We calculated the maximum zone-centre phonon frequency without LO shift, density and mean nearest-neighbour distance of 14 crystals that contain rhodium with PET-OMat-S, using UPET 0.3.1, and the results are collected in the table. Unlike the other columns, the mean atomic mass needs no calculation beyond the chemical formula. These results say nothing about whether every crystal here can be made, and some of them exist only on paper.

| crystal | structure | max. phonon at Γ, no LO shift (cm⁻¹) | density (g/cm³) | mean nearest-neighbour distance (Å) | mean atomic mass (u) |
|---|---|---|---|---|---|
| Al6CoRh | P-6m2 | 395 | 4.506 | 2.483 | 40 |
| Al4CoRh | R-3m | 305 | 4.667 | 2.452 | 45 |
| Al4CuRh | Cmmm | 371 | 4.560 | 2.534 | 46 |
| Al2Rh | antifluorite | 294 | 5.151 | 2.542 | 52 |
| TiMnRh2 | Heusler | 221 | 8.846 | 2.660 | 77 |
| Cu6RhIr | P-6m2 | 244 | 11.168 | 2.593 | 85 |
| Al6CuPt3Rh2 | Cmmm | 364 | 9.971 | 2.638 | 85 |
| TaMnAlRh | F-43m | 303 | 10.725 | 2.640 | 91 |
| Co3Rh2Ir | Cm | 259 | 12.527 | 2.550 | 96 |
| LaSmNi2Rh2 | Imm2 | 236 | 9.733 | 2.749 | 102 |
| TiRh4W | F-43m | 365 | 11.684 | 2.672 | 107 |
| ZnRhIrGe | F-43m | 201 | 12.760 | 2.635 | 108 |
| RhSb3 | Im-3 | 219 | 7.566 | 2.642 | 117 |
| RhTe2 | Pnnm | 180 | 8.111 | 2.679 | 119 |

The maximum zone-centre phonon frequency without LO shift spans from 180 cm⁻¹ for RhTe2 up to 395 cm⁻¹ for Al6CoRh. The maximum zone-centre phonon frequency without LO shift and the mean atomic mass tend to run against each other. Where the maximum zone-centre phonon frequency without LO shift is higher, the mean atomic mass is mostly lower. The tendency does not always hold. For TiRh4W the maximum zone-centre phonon frequency without LO shift is 365 cm⁻¹, for TiMnRh2 it is 221 cm⁻¹. The mean atomic mass of TiRh4W is 107 u, which is higher than the 77 u of TiMnRh2. By maximum zone-centre phonon frequency without LO shift alone, Al4CoRh (305 cm⁻¹) and TaMnAlRh (303 cm⁻¹) are hard to tell apart. Their mean atomic masses, 45 u and 91 u, are clearly different.